Poisson's ratio, estimated Vickers hardness and bulk modulus across a set of crystals that contain silicon

The table covers 7 crystals that contain silicon. For each one it lists the Poisson's ratio, estimated Vickers hardness and bulk modulus, as calculated in VASP with PW91.

```
crystal             Poisson's ratio  estimated Vickers hardness (GPa)  bulk modulus (GPa)
SiC (zinc blende)              0.16                              28.4                 212
SiGe5 (P-3m1)                  0.20                               6.9                  62
SiGe (zinc blende)             0.20                               8.3                  74
Si7Ge8Sn (P-4m2)               0.21                               7.7                  70
SiGe (wurtzite)                0.21                               8.1                  74
Si6GeSn (R3m)                  0.22                               7.8                  75
SiSn5 (P-3m1)                  0.27                               3.2                  40
```

Of all the crystals listed, SiC has the highest estimated Vickers hardness (28.4 GPa) and SiSn5 the lowest (3.2 GPa). You will see that bulk modulus and estimated Vickers hardness tend to rise together: where the bulk modulus is higher, the estimated Vickers hardness is mostly higher as well. Si6GeSn and SiGe (zinc blende) run against this: Si6GeSn has the higher bulk modulus (75 GPa against 74 GPa), yet its estimated Vickers hardness is lower (7.8 GPa against 8.3 GPa).